Here 18 crystals of space group R3m are set side by side by their density and mean nearest-neighbour distance. Every value was computed with Stillinger-Weber using LAMMPS.

```
crystal      density (g/cm³)  mean nearest-neighbour distance (Å)
Zn3Cd2Se5              5.505                                 2.48
Zn2Hg2SeS3             6.346                                 2.41
Zn7Te5Se2              5.563                                 2.56
Zn3CdTeS3              4.741                                 2.42
Zn5CdS6                4.250                                 2.35
Cd3HgTe4               6.416                                 2.80
Hg4Te3Se               8.138                                 2.73
Cd3HgTe3Se             6.423                                 2.73
Cd8Se5S3               5.427                                 2.57
ZnCd4Te4Se             5.827                                 2.70
Zn3Cd2S5               4.454                                 2.37
Cd2Hg3Se2S3            6.859                                 2.56
Zn2CdHgTe4             6.398                                 2.69
HgCdSe2                7.004                                 2.62
Zn3CdTe3Se             5.667                                 2.57
Cd4Te3Se               5.850                                 2.73
ZnHg4Te5               7.692                                 2.74
Hg5TeSe2S2             8.076                                 2.60
```

In most cases, the crystals with the higher density are also the ones with the larger mean nearest-neighbour distance. The comparison between Cd2Hg3Se2S3 and ZnCd4Te4Se breaks the pattern. The density is 6.859 g/cm³ for Cd2Hg3Se2S3 and 5.827 g/cm³ for ZnCd4Te4Se, but the mean nearest-neighbour distance of Cd2Hg3Se2S3, 2.56 Å, is smaller than the 2.70 Å found for ZnCd4Te4Se. Likewise, the density of Zn2Hg2SeS3 is higher than that of Cd8Se5S3, 6.346 g/cm³ against 5.427 g/cm³, and still its mean nearest-neighbour distance is smaller, with 2.41 Å for Zn2Hg2SeS3 compared with 2.57 Å for Cd8Se5S3.